Calculated effective hole mass and minimum direct gap of crystals that contain indium

Using optB88-vdW calculations run in SIESTA, the effective hole mass and minimum direct gap were determined for 10 crystals that contain indium. The results are shown below. The crystal structures were not relaxed with the method used for the properties but, in a preceding step, with PBEsol. The column for the mean atomic mass requires no calculation, as its values are determined by the chemical formula alone.

| crystal | structure | hole mass (mₑ) | minimum direct gap (eV) | mean atomic mass (u) |
|---|---|---|---|---|
| LiIn2CuTe4 | I-4 | 0.206 | 0.7 | 101.32 |
| Al6InSb5As2 | Imm2 | 0.170 | 0.9 | 73.95 |
| AlInAs2 | P3m1 | 0.151 | 0.5 | 72.91 |
| AlGa2In2P5 | Imm2 | 0.216 | 1.3 | 55.09 |
| Al2GaIn2P5 | Cm | 0.266 | 1.8 | 50.82 |
| Y3Ga2InN6 | P3m1 | 0.660 | 1.0 | 50.42 |
| AlInS3 | C2/m | 0.372 | 1.1 | 47.60 |
| Sc6InN7 | R-3m | 0.394 | 1.2 | 34.47 |
| Sc2Al2InN5 | I4/mmm | 0.343 | 0.8 | 32.87 |
| LiInH2F2 | R3m | 0.861 | 2.8 | 26.96 |

On the whole, the effective hole mass runs against the mean atomic mass, with crystals of higher mean atomic mass mostly showing a smaller effective hole mass. Comparing Y3Ga2InN6 with Sc2Al2InN5 shows a departure from the tendency: Y3Ga2InN6 has the higher mean atomic mass (50.42 u versus 32.87 u) but the larger effective hole mass (0.660 mₑ versus 0.343 mₑ). Al2GaIn2P5 and Y3Ga2InN6 have almost the same mean atomic mass, 50.82 u and 50.42 u, yet their values of the effective hole mass differ clearly, at 0.266 mₑ and 0.660 mₑ.